### Distance to the site's neighbours and change in volume per atom across point defects in crystals that contain phosphorus

Below you'll find distance to the site's neighbours and change in volume per atom for 15 point defects in crystals that contain phosphorus. These are calculated values. I used the unnamed code with PBEsol.

```
crystal         crystal structure                                                              defect  mean distance to neighbours (Å)  change in volume (%)
CuPN2                       I-42d                                                              25% Mo                             1.93                 6.251
InP                     rock salt                                          Mg-doped, cell of 32 atoms                             2.74                -0.530
In7As4P3                       R3                                          Si-doped, cell of 28 atoms                             2.55                 0.272
Ca3Zn2Cu2P4                 P-3m1                                          Sb-doped, cell of 33 atoms                             2.49                 2.667
Pd3P                         Pnma                                          Te-doped, cell of 32 atoms                             2.60                 2.780
AlGa10InAs2P10                 P1                                          Se-doped, cell of 24 atoms                             2.53                 1.343
In7As5P2                      R3m                                                              20% Ge                             2.67                 0.250
B3Sb2P                       P3m1  Te-doped, +1% biaxial strain in the (0001) plane, cell of 24 atoms                             2.26                -0.420
AlGa4P2N3                     R3m                                                            11.1% Si                             2.30                 4.539
Al5GaAs3P3                   P3m1                                          Zn-doped, cell of 48 atoms                             2.40                -0.194
GaAlP2                       P3m1                                          Pb-doped, cell of 36 atoms                             2.66                 2.224
Al4As3P                     P-43m                                                            16.7% Sn                             2.58                 3.531
LaRu4P12                     Im-3                                          Co-doped, cell of 34 atoms                             2.27                -1.176
Mo3P2C                        R32                                           S-doped, cell of 24 atoms                             2.43                 2.519
Al5Ga3AsP7                    R3m                                           B-doped, cell of 48 atoms                             2.06                -2.025
```

There is no clear trend between change in volume per atom and distance to the site's neighbours in these crystals. The largest change in volume per atom in the table belongs to CuPN2 with 25% Mo (6.251 %). The smallest belongs to B-doped Al5Ga3AsP7 (-2.025 %).